On the band gap and mean nearest-neighbour distance of sheets that contain indium

Calculations with PBE+D3(BJ) in GPAW 26.7.0 gave the band gap and mean nearest-neighbour distance listed here for 10 sheets that contain indium.

```
crystal                         form  band gap (eV)  mean nearest-neighbour distance (Å)
InP                         2 layers           0.00                                2.678
InSb3Te6                single layer           0.25                                2.979
Ga5InSe6                    2 layers           1.36                                2.487
ZnIn2S4                 single layer           0.00                                2.424
Ga2In4TeSe5                 2 layers           0.94                                2.598
VInSe4                  single layer           0.00                                2.539
InPN2                       3 layers           0.00                                1.811
In2NCl                      2 layers           1.03                                2.200
In2BiSb                     4 layers           0.00                                3.029
InBiPBr      turned 180°, Bi over In           0.00                                2.837
```

We saw no clear link between the mean nearest-neighbour distance and the band gap of these crystals. Of all entries, the mean nearest-neighbour distance was largest for In2BiSb (3.029 Å) and smallest for InPN2 (1.811 Å).